Calculated substitution energy and distance to the site's neighbours of point defects in crystals that contain phosphorus

The table lists the substitution energy and distance to the site's neighbours of 14 point defects in crystals that contain phosphorus, as calculated with PET-MAD-S 1.6 in UPET 0.3.1.

```
crystal,crystal structure,defect,substitution energy (eV),mean distance to neighbours (Å)
Al5GaPN5,P3m1,"Hg-doped, cell of 36 atoms",5.535,2.2660
Hf3P2,Pnma,"W-doped, cell of 40 atoms",2.011,2.5799
LaP,rock salt,"Ba-doped, cell of 32 atoms",1.621,3.1490
Al3Sb2P,Imm2,"Ge-doped, cell of 30 atoms",1.589,2.4473
B6AsP5,Cm,"Se-doped, cell of 24 atoms",1.145,2.0888
Al2InAsP2,Imm2,"Sn-doped, cell of 30 atoms",0.754,2.5670
Mg2CdAsP,P3m1,"Cu-doped, cell of 30 atoms",0.338,2.4767
Al3InSb2AsP,Pmm2,"Te-doped, cell of 32 atoms",0.101,2.7841
Ga3SbP2,P3m1,"As-doped, cell of 36 atoms",0.092,2.4733
InBP2,R3m,"Se-doped, cell of 28 atoms",-0.066,2.0628
TaP,I4_1md,"Nb-doped, cell of 36 atoms",-0.212,2.5376
MoP,WC type,"Lu-doped, cell of 36 atoms",-0.394,2.5581
Al2GaBP4,Pmm2,"Si-doped, cell of 32 atoms",-0.988,2.3283
Al2Ga2PN3,P3m1,"S-doped, cell of 32 atoms",-1.026,2.2986
```

Among these crystals, the distance to the site's neighbours of Ba-doped LaP is the largest, at 3.1490 Å. That of Se-doped InBP2 is the smallest, at 2.0628 Å. In this set of crystals, the substitution energy does not follow the distance to the site's neighbours in any recognizable way.